**Drude plasma energy and density of states near the Fermi level in crystals of the CsCl type**

We use FLEUR MaX-R8.1 to calculate, with PBE, the Drude plasma energy and density of states near the Fermi level of 13 crystals of the CsCl type. The table collects the results. PBEsol supplies the relaxed structures on which these calculations rest. Unlike the other columns, the mean atomic mass is not a calculated result but follows from the formula.

```json
[
  {"crystal": "ZnCu", "mean atomic mass (u)": 64, "Drude plasma energy (eV)": 9.76, "DOS within 0.2 eV of the Fermi level (states/eV per atom)": 0.24},
  {"crystal": "TaMo", "mean atomic mass (u)": 138, "Drude plasma energy (eV)": 8.18, "DOS within 0.2 eV of the Fermi level (states/eV per atom)": 0.58},
  {"crystal": "InPd", "mean atomic mass (u)": 111, "Drude plasma energy (eV)": 7.84, "DOS within 0.2 eV of the Fermi level (states/eV per atom)": 0.34},
  {"crystal": "AuIr", "mean atomic mass (u)": 195, "Drude plasma energy (eV)": 7.38, "DOS within 0.2 eV of the Fermi level (states/eV per atom)": 1.56},
  {"crystal": "CaHg", "mean atomic mass (u)": 120, "Drude plasma energy (eV)": 6.39, "DOS within 0.2 eV of the Fermi level (states/eV per atom)": 0.56},
  {"crystal": "CaCd", "mean atomic mass (u)": 76, "Drude plasma energy (eV)": 6.15, "DOS within 0.2 eV of the Fermi level (states/eV per atom)": 0.64},
  {"crystal": "VRu", "mean atomic mass (u)": 76, "Drude plasma energy (eV)": 6.07, "DOS within 0.2 eV of the Fermi level (states/eV per atom)": 1.52},
  {"crystal": "LuAu", "mean atomic mass (u)": 186, "Drude plasma energy (eV)": 5.90, "DOS within 0.2 eV of the Fermi level (states/eV per atom)": 0.48},
  {"crystal": "RuSi", "mean atomic mass (u)": 65, "Drude plasma energy (eV)": 5.72, "DOS within 0.2 eV of the Fermi level (states/eV per atom)": 0.12},
  {"crystal": "YHg", "mean atomic mass (u)": 145, "Drude plasma energy (eV)": 4.49, "DOS within 0.2 eV of the Fermi level (states/eV per atom)": 1.09},
  {"crystal": "HfRu", "mean atomic mass (u)": 140, "Drude plasma energy (eV)": 4.46, "DOS within 0.2 eV of the Fermi level (states/eV per atom)": 0.21},
  {"crystal": "GaCo", "mean atomic mass (u)": 64, "Drude plasma energy (eV)": 4.23, "DOS within 0.2 eV of the Fermi level (states/eV per atom)": 0.58},
  {"crystal": "YZn", "mean atomic mass (u)": 77, "Drude plasma energy (eV)": 4.16, "DOS within 0.2 eV of the Fermi level (states/eV per atom)": 1.15}
]
```

Of all entries, AuIr shows the highest density of states near the Fermi level (1.56 states/eV per atom), while RuSi shows the lowest density of states near the Fermi level (0.12 states/eV per atom). We see no clear link between the density of states near the Fermi level and the mean atomic mass here.